The following table gives calculated values for the volumes per atom of 11 crystals that contain gallium. The calculations were carried out in UPET with PET-OMAD-S. We should point out that the mean atomic mass is simply obtained from the formula and was not calculated. It should be kept in mind that such calculations cannot show whether every one of these crystals can be made, and some of them exist only on paper.

```
crystal               mean atomic mass (u)  volume per atom (Å³)
GaAuTeSe (R3m)                      118.32                27.168
GaInSb2 (Cm)                        107.02                31.468
AlGa2In2Sb5 (I-4m2)                 100.49                30.971
AlGaIn2Sn8P4 (P-6m2)                 87.50                23.491
GaAlSb2 (R3m)                        85.06                28.829
GaIn3As3P (Pmm2)                     83.74                26.025
Ga3As2P (Pmn2_1)                     65.00                21.794
MgGa2SiAs4 (I-42m)                   61.44                23.103
Ga4AsPN2 (Pm)                        51.60                15.692
AlGaInP3 (P3m1)                      50.74                21.931
YSc2GaN4 (C2/m)                      38.07                11.592
```

In most cases, a crystal whose volume per atom is larger also has a mean atomic mass that is higher. Not every crystal fits this picture. For AlGa2In2Sb5 the volume per atom is 30.971 Å³, which is larger than the 27.168 Å³ of GaAuTeSe, but for GaAuTeSe the mean atomic mass is 118.32 u, and that of AlGa2In2Sb5, 100.49 u, is lower. Averaged over the 3 crystals that contain antimony, the volume per atom comes to 30.423 Å³, compared with 21.349 Å³ for the others.